Notes on Young's modulus, longitudinal speed of sound, mean nearest-neighbour distance and transverse speed of sound in crystals that contain gold

Below are 11 crystals that contain gold with their Young's modulus, longitudinal speed of sound, mean nearest-neighbour distance and transverse speed of sound. All values were calculated in VASP at the r2SCAN level.

| crystal | Young's modulus (GPa) | longitudinal speed of sound (km/s) | mean nearest-neighbour distance (Å) | transverse speed of sound (km/s) |
|---|---|---|---|---|
| Ca6AuSiN2 (Fm-3m) | 96.6 | 5.532 | 2.60 | 3.26 |
| AuRh3 (Cu3Au type) | 233.2 | 4.997 | 2.75 | 2.47 |
| Ta3Au (Pm-3n) | 210.4 | 4.302 | 2.68 | 2.13 |
| Al2CuAuSe4 (I-4) | 47.8 | 4.034 | 2.43 | 1.73 |
| AuPt3 (Cu3Au type) | 151.8 | 3.903 | 2.82 | 1.63 |
| AuPt (P4/mmm) | 98.7 | 3.571 | 2.83 | 1.32 |
| Au3Rh (Cu3Au type) | 64.7 | 3.443 | 2.86 | 1.14 |
| In2Au (antifluorite) | 60.8 | 3.154 | 2.85 | 1.50 |
| InAu3 (Cu3Au type) | 41.6 | 3.050 | 2.96 | 0.95 |
| Au2S (Pn-3m) | 11.4 | 2.955 | 2.28 | 0.63 |
| AuSn (R-3m) | 43.6 | 2.929 | 2.85 | 1.16 |

Of all entries, Ca6AuSiN2 shows the highest transverse speed of sound (3.26 km/s) and Au2S the lowest (0.63 km/s). The transverse speed of sound broadly follows the longitudinal speed of sound: a higher longitudinal speed of sound usually comes with a higher transverse speed of sound. Against the trend, InAu3 has a transverse speed of sound of 0.95 km/s, lower than the 1.16 km/s of AuSn, even though its longitudinal speed of sound of 3.050 km/s is higher than the 2.929 km/s of AuSn.